### Density, mean nearest-neighbour distance and formation energy of crystals that contain titanium

For 10 crystals that contain titanium, the density, mean nearest-neighbour distance and formation energy were calculated with SevenNet-l3i5 in SevenNet, and the results are collected in the table.

| crystal | density (g/cm³) | mean nearest-neighbour distance (Å) | formation energy (eV/atom) |
|---|---|---|---|
| TiO2 (C2/m) | 3.6 | 1.87 | -3.056 |
| Rb2TiAgF6 (Fm-3m) | 4.1 | 2.27 | -2.749 |
| HfTi3S4O4 (Cmmm) | 4.7 | 2.15 | -1.991 |
| BaTiO3 (P4mm) | 5.8 | 2.10 | -3.091 |
| SrCaHfTiO6 (F-43m) | 5.8 | 2.15 | -3.203 |
| Ba3ZrTi2O9 (P4mm) | 5.9 | 2.17 | -3.119 |
| HfTiPb2O6 (Fm-3m) | 9.1 | 2.17 | -2.417 |
| Ti2Ta3NbC6 (Pm) | 10.2 | 2.20 | -0.753 |
| TiPd7 (Fm-3m) | 10.7 | 2.79 | -0.328 |
| TiCoCuPt (Pmmm) | 11.4 | 2.59 | -0.433 |

Crystals with a larger mean nearest-neighbour distance tend to have a higher density as well. The trend does not hold everywhere. Compared with BaTiO3, Rb2TiAgF6 has a larger mean nearest-neighbour distance (2.27 Å against 2.10 Å), but its density is lower (4.1 g/cm³ against 5.8 g/cm³). Of the crystals listed, 6 contain oxygen. Their mean density is 5.8 g/cm³, while that of the others is 9.1 g/cm³. The density ranges from 3.6 g/cm³ for TiO2 to 11.4 g/cm³ for TiCoCuPt.